Each row is one of 10 crystals of three elements, and the columns give its mean nearest-neighbour distance, shear modulus, formation energy and bulk modulus as calculated with PBEsol using SIESTA.

| crystal | mean nearest-neighbour distance (Å) | shear modulus (GPa) | formation energy (eV/atom) | bulk modulus (GPa) |
|---|---|---|---|---|
| Ti3TaC4 (Pm-3m) | 2.17 | 214 | −0.9642 | 293.16 |
| SrTiO3 (P4/mbm) | 2.11 | 121 | −3.4298 | 186.54 |
| ZrAlAu (half-Heusler) | 2.71 | 58 | −0.5544 | 131.93 |
| YGaN2 (P-4m2) | 2.08 | 31 | −1.0998 | 131.80 |
| LiLuF4 (P2/c) | 1.98 | 28 | −3.8354 | 91.69 |
| In5As2N3 (I-4m2) | 2.31 | 27 | −0.0005 | 86.03 |
| MgSnS2 (P4/mmm) | 2.76 | 37 | −0.9486 | 64.44 |
| Ga2SbP (P3m1) | 2.45 | 36 | −0.1697 | 61.61 |
| AlInS2 (Pmn2_1) | 2.39 | 25 | −0.8038 | 41.02 |
| CsK3F4 (Pm-3m) | 2.75 | 17 | −2.9250 | 35.72 |

The highest bulk modulus in the table belongs to Ti3TaC4 (293.16 GPa), the lowest to CsK3F4 (35.72 GPa). Crystals with a higher shear modulus mostly have a higher bulk modulus as well. One pair that goes against it is MgSnS2 (shear modulus 37 GPa, bulk modulus 64.44 GPa) and YGaN2 (shear modulus 31 GPa, bulk modulus 131.80 GPa). MgSnS2 has the higher shear modulus, yet its bulk modulus is lower.